### Films with (11-20) faces: ionisation energy, band gap and electron affinity

The ionisation energy, band gap and electron affinity given here for 8 films with (11-20) faces come from WC calculations in GPAW. Before these calculations, each structure was relaxed with PBE.

| crystal | crystal structure | film | ionisation energy (eV) | band gap (eV) | electron affinity (eV) |
|---|---|---|---|---|---|
| Li2HfF6(11-20) | P-31m | 10.1 Å | 7.4 | 4.48 | 2.93 |
| PbSb2O6(11-20) | P-31m | 10.8 Å | 7.0 | 2.18 | 4.84 |
| ZnTe(11-20) | wurtzite | 6.5 Å | 5.5 | 2.02 | 3.51 |
| Al3SbAs2(11-20) | P3m1 | 4.2 Å | 5.4 | 1.79 | 3.57 |
| GaP(11-20) | wurtzite | 7.8 Å | 5.5 | 1.76 | 3.78 |
| In2AsP(11-20) | P3m1 | 6.4 Å | 5.3 | 1.14 | 4.16 |
| AlGaSbP(11-20) | R3m | 8.3 Å | 5.1 | 0.95 | 4.10 |
| KBiS2(11-20) | R-3m | 6.2 Å | 4.2 | 0.88 | 3.34 |

Knowing the band gap says little here about the electron affinity. Of the crystals, 3 contain antimony. Their mean electron affinity is 4.17 eV, against 3.54 eV for the rest. The electron affinity is largest for PbSb2O6(11-20) and smallest for Li2HfF6(11-20), at 4.84 eV and 2.93 eV.